Calculated density, mean nearest-neighbour distance and formation energy of crystals of space group R-3m

The density, mean nearest-neighbour distance and formation energy given below for 13 crystals of space group R-3m were obtained from SevenNet-0 calculations performed with SevenNet 0.13.0. Unlike the other columns, the mean atomic mass is obtained from the formula alone and not from the calculations.

```
crystal,density (g/cm³),mean nearest-neighbour distance (Å),mean atomic mass (u),formation energy (eV/atom)
MgGeP2,3.76,2.571,39.72,-0.25
Ca2IN,3.93,2.718,55.27,-1.27
CuScO2,4.47,1.916,35.12,-2.41
CoNiSi4,4.86,2.315,38.33,-0.44
Ti4C3O,4.98,2.116,30.44,-1.38
Ti4CN3,5.23,2.130,30.69,-1.59
ZrTiN2,6.32,2.198,41.78,-1.71
LaCuTe2,6.66,2.986,114.41,-0.85
Ti4WC5,7.06,2.163,43.54,-0.77
CaTa4Sn3O14,7.32,2.083,61.09,-2.46
Pb2TeSe,7.87,3.168,155.24,-0.51
Nb2Cr3Mo,8.19,2.623,72.96,-0.13
CuMo,9.28,2.677,79.75,0.23
```

There is a broad tendency for the mean nearest-neighbour distance to increase with the mean atomic mass: entries with a higher mean atomic mass mostly show a larger mean nearest-neighbour distance. CaTa4Sn3O14 and CoNiSi4 provide a counterexample. The mean atomic mass of CaTa4Sn3O14 is higher (61.09 u against 38.33 u), but the mean nearest-neighbour distance of CaTa4Sn3O14 is smaller (2.083 Å against 2.315 Å).